Using rev-vdW-DF2 in VASP 6.6.1, I worked out the effective hole mass, electron affinity and effective electron mass for 9 single layers that contain phosphorus, and these calculated values make up the table below.

```
crystal   hole mass (mₑ)  electron affinity (eV)  electron mass (mₑ)
MnSnP2S6            0.78                   4.577               5.633
CrPS4               1.08                   5.187               1.073
SnPS3               0.47                   4.267               0.767
MgSnP2S6            0.82                   4.004               0.710
ZnPS3               0.49                   4.075               0.257
SiP                 0.44                   4.090               0.255
Ge2PBr              0.53                   4.460               0.188
CdPSe3              0.52                   4.497               0.169
CdPTe3              0.19                   4.540               0.118
```

CrPS4 comes out with the largest electron affinity in the table, 5.187 eV, whilst MgSnP2S6 has the smallest electron affinity, 4.004 eV. No clear trend links the electron affinity to the effective hole mass in this set of results.